**Calculated effective hole mass and band gap of crystals of space group P2/m**

We computed the effective hole mass and band gap of 10 crystals of space group P2/m at the PBEsol level in VASP, and the table gathers the values.

```
crystal       hole mass (mₑ)  band gap (eV)
NaLaMg4Bi4               0.2            0.5
CsRbSnPbCl6              0.2            1.4
NaLaMg4Sb4               0.2            0.5
CaYScTe2Se2              0.3            0.5
Sc4AlGa2InN8             0.3            0.8
NaLaMg4As4               0.3            0.8
MgAgHBr2                 0.9            2.2
HfZn4SnO8                1.2            1.6
HfSiSn2O8                1.8            2.0
Zr3SiO8                  2.1            2.6
```

On the whole, the band gap rises with the effective hole mass. The trend does not hold for CaYScTe2Se2 and CsRbSnPbCl6. Although the effective hole mass of CaYScTe2Se2 is larger (0.3 mₑ versus 0.2 mₑ), its band gap (0.5 eV) is smaller than that of CsRbSnPbCl6 (1.4 eV). Calculations with PBEsol usually give band gaps below the measured values.